Values of band gap, electronic permittivity and birefringence across crystals of three elements

This table holds the band gap, electronic permittivity and birefringence for 6 crystals of three elements. None of it is measured: the numbers were computed with PBEsol+U, using VASP 6.6.1. Before these calculations, all structures had been relaxed with r2SCAN.

| crystal | structure | band gap (eV) | electronic relative permittivity | birefringence, extraordinary less ordinary index |
|---|---|---|---|---|
| VGa3O7 | R3m | 3.612 | 4.1 | -0.01 |
| Na2WO4 | spinel | 5.028 | 2.9 | 0.00 |
| ZnBeTe2 | P-4m2 | 1.772 | 8.0 | 0.01 |
| SrTiO3 | cubic perovskite | 2.344 | 5.6 | 0.00 |
| CuPN2 | I-42d | 2.377 | 6.0 | -0.02 |
| BaTiO3 | P4mm | 2.165 | 5.7 | -0.12 |

- Of all the entries, Na2WO4 has the largest band gap, at 5.028 eV, and ZnBeTe2 has the smallest, at 1.772 eV.
- Where the band gap is larger, the electronic permittivity is usually lower.
- An exception to watch for is CuPN2. Its band gap of 2.377 eV is above the 2.344 eV of SrTiO3, and still its electronic permittivity (6.0) is higher than that of SrTiO3 (5.6).